The following table gives the density and volume per atom for 13 crystals of four elements. The values are results of PET-MAD-S 1.6 calculations run in UPET. Unlike the other columns, the mean atomic mass is derived from the formula alone and not from the calculations.

| crystal | structure | density (g/cm³) | volume per atom (Å³) | mean atomic mass (u) |
|---|---|---|---|---|
| YScAl2N4 | Cmmm | 4.61 | 10.97 | 30 |
| NbVSb2O10 | Pm | 4.44 | 14.62 | 39 |
| ZrNbGe2O6 | Pmm2 | 5.16 | 13.69 | 43 |
| LaNb2AgO7 | I-4m2 | 5.61 | 14.65 | 50 |
| K4TaNb3S12 | R3m | 3.52 | 23.61 | 50 |
| Ga5InAs2N4 | P3m1 | 5.96 | 15.54 | 56 |
| Zr3HfCN3 | Amm2 | 8.57 | 12.25 | 63 |
| AlIn3SbP3 | Aem2 | 4.63 | 26.30 | 73 |
| GaIn4As3P2 | Imm2 | 5.17 | 26.19 | 82 |
| Be3TlBi2P | P-6m2 | 7.32 | 22.04 | 97 |
| Mg2Hg2Te3S | Pmm2 | 5.65 | 31.79 | 108 |
| InCuAgAu | Pmm2 | 11.70 | 17.14 | 121 |
| AuHgPbAs2 | Cm | 10.12 | 24.76 | 151 |

As a rule, though not without exceptions, a larger volume per atom is accompanied by a higher mean atomic mass. A counterexample is provided by AlIn3SbP3 and InCuAgAu. The former has the larger volume per atom, 26.30 Å³ as opposed to 17.14 Å³, but the lower mean atomic mass, 73 u as opposed to 121 u. The comparison between LaNb2AgO7 and Zr3HfCN3 yields an additional exception, since LaNb2AgO7 combines the larger volume per atom (14.65 Å³ versus 12.25 Å³) with a mean atomic mass that is lower than that of Zr3HfCN3 (50 u versus 63 u). For the rest of the table the mean volume per atom is 21.48 Å³, whereas for the 3 crystals that contain nitrogen it is 12.92 Å³.